Results of a calculation of band gaps for crystals of space group P3m1

The following table gives calculated values of band gaps for 12 crystals of space group P3m1. The calculations were carried out in VASP at the G0W0@PBE level. As a preliminary step, the crystal structures had been relaxed with PBEsol, and these structures were then used unchanged. The mean atomic mass in the table is not a result of the calculations but follows directly from the chemical formula.

| crystal | mean atomic mass (u) | band gap (eV) |
|---|---|---|
| Ag2BrCl | 83 | 2.30 |
| LiInS2 | 46 | 1.98 |
| ScGa2InN4 | 44 | 1.97 |
| Al3Sb2As | 67 | 1.13 |
| ScAl3N4 | 23 | 4.49 |
| YAlInN3 | 45 | 2.31 |
| GaIn2P3 | 65 | 1.23 |
| AlGa2N3 | 35 | 3.63 |
| LiAgB2H8 | 12 | 5.50 |
| ScAlInN3 | 38 | 2.81 |
| CaMg2BiP | 66 | 1.27 |
| LaAlInN3 | 54 | 1.02 |

- Within the table, LiAgB2H8 has the largest band gap, at 5.50 eV, while LaAlInN3 has the smallest, at 1.02 eV.
- On the whole, the mean atomic mass is lower where the band gap is larger, even if not every pair of crystals follows this pattern.
- An exception to the trend appears when Ag2BrCl is compared with LaAlInN3. The band gap of Ag2BrCl, 2.30 eV, is larger than that of LaAlInN3, 1.02 eV, and still its mean atomic mass is higher, 83 u against 54 u.
- With band gap values of 2.30 eV and 2.31 eV, Ag2BrCl and YAlInN3 are nearly equal in this respect, while their mean atomic mass values, 83 u and 45 u, are clearly apart.